Each of the 13 films that contain molybdenum in the table was calculated with LDA in CP2K, and the table gives the resulting work function and density of states near the Fermi level. Before these calculations, all structures were relaxed with r2SCAN.

| crystal | crystal structure | film | work function (eV) | DOS within 0.2 eV of the Fermi level (states/eV per atom) |
|---|---|---|---|---|
| NaMoO2(11-20) | R-3m | 4.2 Å | 2.83 | 0.57 |
| Ti3MoN2(100) | Imm2 | 4.1 Å | 3.74 | 0.82 |
| Ti2VMoN2(100) | Imm2 | 6.0 Å | 3.78 | 1.05 |
| Ti3Al2Mo(10-10) | P-3m1 | 11.6 Å | 4.03 | 0.76 |
| Ti2Mo2CN(010) | Imm2 | 6.3 Å | 4.23 | 0.96 |
| Al5Mo(10-10) | P6_322 | 12.7 Å | 4.25 | 0.34 |
| TiMoC(100) | I-4m2 | 6.3 Å | 4.28 | 0.79 |
| CrMoSi2(001) | P2_1 | 14.1 Å | 4.41 | 0.84 |
| MoAs2(100) | C2/m | 11.8 Å | 4.76 | 0.58 |
| Mo2SiC(100) | Pmn2_1 | 6.0 Å | 4.82 | 0.51 |
| MoN(11-20) | WC type | 7.1 Å | 4.85 | 0.68 |
| Ni4Mo(100) | I4/m | 5.7 Å | 5.04 | 1.36 |
| MoB2(10-11) | P6/mmm | 8.2 Å | 5.41 | 0.47 |

Among these crystals, MoB2(10-11) has the largest work function, 5.41 eV, and NaMoO2(11-20) has the smallest, 2.83 eV. In this table, density of states near the Fermi level and work function show no clear relation to each other.